The table gives extinction coefficient at 589 nm and density of 18 crystals that contain arsenic. These are calculated values, obtained with PBEsol in VASP 6.6.1. Note on the mass column: it is taken from the formula and was not calculated.

| crystal | extinction coefficient at 589 nm | mean atomic mass (u) | density (g/cm³) |
|---|---|---|---|
| CsCd4AsN2 (P4/mmm) | 1.32 | 85.69 | 6.5 |
| CuAsN2 (I-42d) | 1.26 | 41.62 | 6.2 |
| CuAsN2 (C2) | 1.05 | 41.62 | 6.0 |
| Ba2Cu2AsP (P-6m2) | 1.92 | 84.61 | 6.0 |
| CuAsN2 (P1) | 1.14 | 41.62 | 6.0 |
| GaInSbAs (P2) | 1.71 | 95.31 | 5.6 |
| ZnBeSn2As4 (I-42m) | 1.47 | 76.44 | 5.4 |
| SiSnAs2 (I-42d) | 3.92 | 74.16 | 5.3 |
| CdSiAs2 (I-42d) | 1.60 | 72.58 | 5.1 |
| MgAs4 (P2_1/c) | 1.47 | 64.80 | 4.7 |
| Ca2Cu2AsP (P-6m2) | 2.46 | 52.19 | 4.6 |
| Sc2In2As3F3 (C2) | 1.80 | 60.13 | 4.6 |
| CuSiAsS (R3m) | 0.67 | 49.65 | 4.4 |
| MgAs3P (Pc) | 1.22 | 56.01 | 4.2 |
| Al2AsN (Cm) | 0.17 | 35.72 | 3.8 |
| AlAs (wurtzite) | 0.09 | 50.95 | 3.7 |
| MgAs2P2 (P2_1/c) | 0.89 | 47.22 | 3.7 |
| CsMg4AsN2 (P4/mmm) | 0.28 | 41.63 | 3.5 |

SiSnAs2 has the highest extinction coefficient at 589 nm in the table, at 3.92. AlAs has the lowest, at 0.09. Sorting by mean atomic mass roughly sorts by extinction coefficient at 589 nm too. A higher mean atomic mass mostly means a higher extinction coefficient at 589 nm. The trend fails for CsCd4AsN2 and Ca2Cu2AsP. Of the two, CsCd4AsN2 has the higher mean atomic mass, at 85.69 u against 52.19 u. Yet its extinction coefficient at 589 nm of 1.32 is lower than the 2.46 of Ca2Cu2AsP. The 3 crystals that contain silicon have a mean extinction coefficient at 589 nm of 2.06. The others average 1.22.